Crystals of two elements and their computed density of states near the Fermi level and Fermi velocity

Here we have 13 crystals of two elements. Their density of states near the Fermi level and Fermi velocity were computed with revPBE, using GPAW 26.7.0. The structures used here had already been relaxed with PBEsol. The mean atomic mass simply comes from the formula and is not an output of the calculations.

```
crystal   structure  DOS within 0.2 eV of the Fermi level (states/eV per atom)  mean Fermi velocity (×10⁵ m/s)  mean atomic mass (u)
Ni3Pd         P-6m2                                                      2.002                           1.979                    71
CrN       rock salt                                                      1.211                           2.282                    33
Fe3Si         Fm-3m                                                      0.797                           2.301                    49
Pd2Pt         P-3m1                                                      1.865                           3.050                   136
NbN        wurtzite                                                      0.294                           3.310                    53
NiPt         P4/mmm                                                      1.411                           3.396                   127
TiCu           R-3m                                                      1.084                           3.457                    56
Mg3Sc    Cu3Au type                                                      0.887                           4.394                    29
ReW3           R-3m                                                      0.705                           6.524                   184
TiN       rock salt                                                      0.406                           7.281                    31
W2Mo      CdI2 type                                                      0.495                           7.902                   155
NiSi2     CdI2 type                                                      0.289                           9.653                    38
HgPd         P4/mmm                                                      0.256                           9.948                   154
```

Of all entries, HgPd has the highest Fermi velocity, at 9.948 ×10⁵ m/s, and Ni3Pd the lowest, at 1.979 ×10⁵ m/s. For most of these crystals, a higher Fermi velocity goes along with a lower density of states near the Fermi level. The tendency does not hold for NiPt compared with Fe3Si. Although the Fermi velocity of NiPt is higher, at 3.396 ×10⁵ m/s against 2.301 ×10⁵ m/s, its density of states near the Fermi level of 1.411 states/eV per atom is higher than the 0.797 states/eV per atom of Fe3Si. Likewise, when we compare Mg3Sc with NbN, we see a higher Fermi velocity for Mg3Sc (4.394 ×10⁵ m/s vs. 3.310 ×10⁵ m/s) together with a higher density of states near the Fermi level (0.887 states/eV per atom vs. 0.294 states/eV per atom).